# Sheets that contain nitrogen: layer spacing and mean nearest-neighbour distance

I ran PET-OMat-S+D3(BJ) calculations in UPET for 7 sheets that contain nitrogen, and the table collects their layer spacing and mean nearest-neighbour distance.

```
crystal                       form  layer spacing (Å)  mean nearest-neighbour distance (Å)
ZrIN                      2 layers            10.4199                                2.456
ZrBrN      turned 180°, Br over Br            10.2024                                2.390
ZrNCl                     2 layers             9.1860                                2.335
Hf2BrN2Cl                 3 layers             9.4609                                2.344
HfBrN                     3 layers             9.7454                                2.371
SiPbN2                    2 layers             7.1462                                1.892
HfIN                      2 layers            10.3968                                2.440
```

I checked the order: by layer spacing and by mean nearest-neighbour distance, every crystal lands in the same place. Of all entries, ZrIN has the largest layer spacing, at 10.4199 Å, and SiPbN2 has the smallest, at 7.1462 Å.